For 8 crystals of space group Pmn2_1 that contain selenium, the table shows the mean nearest-neighbour distance, density and formation energy. These were obtained from PET-OMat-S calculations in UPET. The mean atomic mass follows directly from the formula. No calculation is needed for it.

| crystal | mean atomic mass (u) | mean nearest-neighbour distance (Å) | density (g/cm³) | formation energy (eV/atom) |
|---|---|---|---|---|
| Co2SeC | 52.2 | 2.004 | 7.171 | 0.147 |
| MgCdSe2 | 73.7 | 2.620 | 4.311 | −0.937 |
| AlAgSe2 | 73.2 | 2.424 | 4.729 | −0.529 |
| InAgSe2 | 95.2 | 2.601 | 5.386 | −0.373 |
| Cd2TeSe | 107.8 | 2.732 | 5.429 | −0.531 |
| MgZnSe2 | 61.9 | 2.511 | 4.067 | −0.972 |
| Mg3Zn3Se4S2 | 54.1 | 2.456 | 3.743 | −1.012 |
| CuAgAs2Se2 | 79.9 | 2.452 | 5.502 | −0.085 |

At the top of the range in mean nearest-neighbour distance stands Cd2TeSe, with 2.732 Å. At the bottom stands Co2SeC, with 2.004 Å. The table shows a link between the two properties. A higher mean atomic mass mostly comes with a larger mean nearest-neighbour distance. AlAgSe2 and Mg3Zn3Se4S2 go against this tendency. The mean atomic mass of AlAgSe2 is higher, 73.2 u against 54.1 u. Yet its mean nearest-neighbour distance is smaller, 2.424 Å against 2.456 Å.